6 crystals with the rock-salt structure that contain oxygen with their Poisson's ratio, mean nearest-neighbour distance and elastic constant C12, calculated with LDA in CP2K.

| crystal | Poisson's ratio | mean nearest-neighbour distance (Å) | C12 (GPa) |
|---|---|---|---|
| MgO | 0.18 | 2.0973 | 91.39 |
| CdO | 0.35 | 2.3343 | 120.43 |
| CuO | 0.40 | 2.0743 | 192.99 |
| SnO | 0.39 | 2.5018 | 80.28 |
| HgO | 0.46 | 2.3982 | 148.03 |
| FeO | 0.40 | 2.0963 | 172.18 |

Mostly, a crystal with a higher elastic constant C12 has a smaller mean nearest-neighbour distance. Against the trend, HgO has a higher elastic constant C12 than MgO, 148.03 GPa against 91.39 GPa, while its mean nearest-neighbour distance of 2.3982 Å is larger than the 2.0973 Å of MgO. SnO has the largest mean nearest-neighbour distance (2.5018 Å), and CuO has the smallest mean nearest-neighbour distance (2.0743 Å).